This table gives mean nearest-neighbour distance and shear modulus for 9 crystals of 5 elements. Calculations done in UPET at the PET-OMAD-S level. Mean atomic mass is not a calculated result. It follows from the formula.

```
crystal        structure  mean nearest-neighbour distance (Å)  mean atomic mass (u)  shear modulus (GPa)
AgAu3Hg4Te4I4         Pm                               2.7145                157.45                 8.77
ZnBe2Cd4HgSe8         Cm                               2.4085                 85.34                19.47
Zn3CdTe2SeS           Cm                               2.4663                 84.35                21.58
Cs2InAgBr3Cl3       Cmcm                               2.8182                 83.46                11.53
Zn5CdTe2Se3S          Cm                               2.4523                 80.29                23.82
Al2In2SbAs2P        Amm2                               2.5030                 73.27                27.81
Al2Ga2InAs4P          Cm                               2.4388                 63.89                34.18
SrCaZnWO6             Pc                               2.0334                 47.29                57.93
Y2Sc4AlGaN8         Fmmm                               2.1811                 35.40               123.15
```

Where the shear modulus is higher, the mean atomic mass is mostly lower. One case that does not fit: ZnBe2Cd4HgSe8 against Cs2InAgBr3Cl3. The shear modulus of ZnBe2Cd4HgSe8 is higher (19.47 GPa against 11.53 GPa). Its mean atomic mass is higher (85.34 u against 83.46 u). The 3 crystals that contain aluminium average 61.71 GPa in shear modulus. The others average 23.85 GPa.